**Crystals that contain oxygen compared by volume per atom and density**

Below are calculated values of volume per atom and density for 16 crystals that contain oxygen. The calculations used SevenNet-l3i5 in SevenNet.

```
crystal        structure  volume per atom (Å³)  density (g/cm³)
TaBrO2            P4/mmm                 20.25              6.0
NbVO4               Imm2                 19.07              3.0
Ba4TiNbSn2O12     I4/mmm                 14.38              6.5
CaTeO4            I4_1/a                 13.69              4.7
K2TaNbO6             R3m                 13.39              5.6
MgTi2O5             Pmmn                 12.56              3.3
LuGaO3          P6_3/mmc                 12.13              8.0
NbInO4              Pban                 12.08              6.2
Hf2GeSnO8           Imm2                 11.97              7.8
MgTa2O6         P4_2/mnm                 11.76              7.6
Sc2TaNbO8             P1                 11.36              6.0
MgGa2O4           I4/mmm                 11.00              4.9
GeSnO4            I4_1/a                 10.82              6.5
LiNO2               Imm2                 10.82              2.0
TiFeO3              Pnma                 10.37              4.9
YScAl2O6           I-42m                  9.96              4.7
```

In this set, the volume per atom does not follow the density in any clear way. Density equals the mean atomic mass divided by the volume per atom. With mass in u and volume in Å³, multiplying by 1.6605 gives g/cm³. LuGaO3 has the highest density in the table, at 8.0 g/cm³. LiNO2 has the lowest, at 2.0 g/cm³.